### Crystals of space group P4/mbm: mean nearest-neighbour distances

Calculations with SevenNet-l3i5 in SevenNet 0.13.0 give the mean nearest-neighbour distances of the 14 crystals of space group P4/mbm listed here. The column for mean atomic mass is derived from the formula rather than from the calculations.

```
crystal    mean nearest-neighbour distance (Å)  mean atomic mass (u)
Ca3Hg2                                    3.24                   104
Ge2Sn3                                    2.98                   100
Zr2InCo2                                  2.69                    83
Zr2InNi2                                  2.67                    83
SnSeS                                     2.53                    77
Sc2Ni2Sn                                  2.63                    65
SrHfO3                                    2.20                    63
GeSeS                                     2.46                    61
Sr2HfTiO6                                 2.13                    50
LiTaO3                                    2.07                    47
SrZrO3                                    2.22                    45
Sr2TiRuO6                                 2.10                    42
SrTiO3                                    2.13                    37
V3B2                                      2.09                    35
```

Of the crystals in the table, Ca3Hg2 has the largest mean nearest-neighbour distance at 3.24 Å, and LiTaO3 has the smallest, at 2.07 Å. Crystals with a larger mean nearest-neighbour distance tend to have a higher mean atomic mass as well.

The trend does not hold everywhere. Compared with LiTaO3, SrTiO3 has a larger mean nearest-neighbour distance (2.13 Å against 2.07 Å), but its mean atomic mass is lower (37 u against 47 u). SrZrO3 and Sr2HfTiO6 also go against the trend. SrZrO3 has the larger mean nearest-neighbour distance of the two, 2.22 Å against 2.13 Å, and still its mean atomic mass is lower, with 45 u for SrZrO3 and 50 u for Sr2HfTiO6.